We report the bulk modulus and lattice parameter a of 12 crystals of space group P-4m2, calculated at the PBE level with CP2K. Mean atomic masses are taken from the chemical formulas rather than from the calculations.

| crystal | bulk modulus (GPa) | a (Å) | mean atomic mass (u) |
|---|---|---|---|
| Hg2SeS | 45 | 4.346 | 128 |
| AlTlSb2 | 38 | 4.593 | 119 |
| In2SbAs | 42 | 4.554 | 107 |
| In2AsP | 53 | 4.308 | 84 |
| GaInAs2 | 54 | 4.225 | 84 |
| GaInP2 | 66 | 4.054 | 62 |
| Zn2SeS | 63 | 3.959 | 60 |
| KLiPbN2 | 42 | 3.922 | 56 |
| Na2InAgP2 | 40 | 4.288 | 55 |
| B2SbAs | 109 | 3.576 | 55 |
| GaInN2 | 141 | 3.392 | 53 |
| Si2GeC | 115 | 3.449 | 35 |

Crystals with a higher bulk modulus tend to have a smaller lattice parameter a. GaInAs2 and KLiPbN2 go against this trend: GaInAs2 has the higher bulk modulus of the two (54 GPa against 42 GPa), yet its lattice parameter a is larger (4.225 Å against 3.922 Å). We see the same departure for Hg2SeS compared with Na2InAgP2. The bulk modulus is higher for Hg2SeS (45 GPa against 40 GPa), yet the lattice parameter a is larger for Hg2SeS (4.346 Å against 4.288 Å). Replacing one element by its heavier group neighbours lowers the bulk modulus each time: GaInN2 141 GPa, GaInP2 66 GPa, GaInAs2 54 GPa.